The table below covers 10 crystals of space group Pmm2 that contain tin. For each one it gives the lattice parameter a and minimum optical phonon frequency as I computed them with GFN1-xTB in tblite 0.8.0.

| crystal | a (Å) | min. optical phonon at Γ (cm⁻¹) |
|---|---|---|
| Si3GeSnC3 | 3.134 | 100.30 |
| Si5Ge2SnC4 | 3.465 | 69.85 |
| Si7Sn | 4.009 | 64.38 |
| Si2GeSn | 4.103 | 57.24 |
| Si3Ge4Sn | 4.098 | 47.08 |
| Ge7Sn | 4.153 | 45.96 |
| SiGe2Sn | 4.168 | 43.84 |
| Si5Ge6Sn | 4.073 | 42.95 |
| Si5Sn3 | 4.113 | 20.31 |
| Ge5Sn7 | 4.373 | 15.92 |

I see a tendency for a higher minimum optical phonon frequency to come with a smaller lattice parameter a, with a few entries that don't follow it. One case that doesn't fit is Si2GeSn compared with Si5Ge6Sn. The minimum optical phonon frequency of Si2GeSn is 57.24 cm⁻¹ and that of Si5Ge6Sn is 42.95 cm⁻¹, but the lattice parameter a of Si2GeSn (4.103 Å) is larger than the 4.073 Å of Si5Ge6Sn. Of all the entries, Si3GeSnC3 comes out with the highest minimum optical phonon frequency (100.30 cm⁻¹), while the lowest minimum optical phonon frequency belongs to Ge5Sn7 (15.92 cm⁻¹).